### Crystals that contain antimony: Young's modulus and elastic constant C33

Below you will find 14 crystals that contain antimony, each with its Young's modulus and elastic constant C33 as calculated in the unnamed plane-wave code with PBEsol.

| crystal | Young's modulus (GPa) | C33 (GPa) |
|---|---|---|
| Ti2GaPt2Sb (I-42d) | 156.85 | 209 |
| AlB2Sb2As (P3m1) | 150.95 | 207 |
| Hf2AgSb3 (P-4m2) | 116.67 | 171 |
| Li7SbO6 (R3) | 142.48 | 168 |
| YScSb (P4/nmm) | 112.34 | 158 |
| AgSbS2 (R3m) | 43.09 | 149 |
| Ga6SbAs5 (P3m1) | 96.47 | 133 |
| In4SbP3 (R3m) | 63.68 | 109 |
| Ga2SbP (I-42d) | 101.49 | 103 |
| Al2GaIn2Sb5 (R3m) | 63.17 | 92 |
| Sr2Ca2BiSbO (I4mm) | 78.59 | 82 |
| Ba8Sb4H2O (I4/mmm) | 53.95 | 72 |
| Ga3In2Sb5 (I-4m2) | 64.27 | 71 |
| CsSb4F13 (I-4) | 21.01 | 40 |

The Young's modulus and the elastic constant C33 mostly move together in this table, with a higher Young's modulus usually meaning a higher elastic constant C33. The tendency does not hold for Sr2Ca2BiSbO and AgSbS2. Although Sr2Ca2BiSbO has a higher Young's modulus (78.59 GPa against 43.09 GPa), its elastic constant C33 (82 GPa) is lower than that of AgSbS2 (149 GPa).